# Single layers: effective hole mass, band gap and effective electron mass

The table covers 8 single layers. Each row gives effective hole mass, band gap and effective electron mass as calculated with revPBE, using GPAW 26.7.0. The geometries are those relaxed with PBEsol, a separate step with another method.

| crystal | hole mass (mₑ) | band gap (eV) | electron mass (mₑ) |
|---|---|---|---|
| SbAs3Te3Se3 | 0.31 | 0.666 | 0.1 |
| Bi3SbTe3Se3 | 0.49 | 0.923 | 0.1 |
| BiSbAs2Te3Se3 | 0.37 | 0.677 | 0.1 |
| HfSe2 | 0.16 | 0.445 | 0.3 |
| HfSn2S6 | 0.44 | 1.109 | 0.4 |
| HfS2 | 0.24 | 1.160 | 0.4 |
| Pb3ICl5 | 2.15 | 3.018 | 0.4 |
| HfO2 | 1.63 | 4.957 | 1.4 |

Of all the crystals here, Pb3ICl5 comes out with the largest effective hole mass (2.15 mₑ), while HfSe2 has the smallest (0.16 mₑ). On the whole, the band gap rises with the effective hole mass: where the effective hole mass is larger, the band gap tends to be larger too. Bi3SbTe3Se3 and HfS2 go against this: Bi3SbTe3Se3 has the larger effective hole mass (0.49 mₑ against 0.24 mₑ), yet its band gap is smaller, 0.923 eV against 1.160 eV.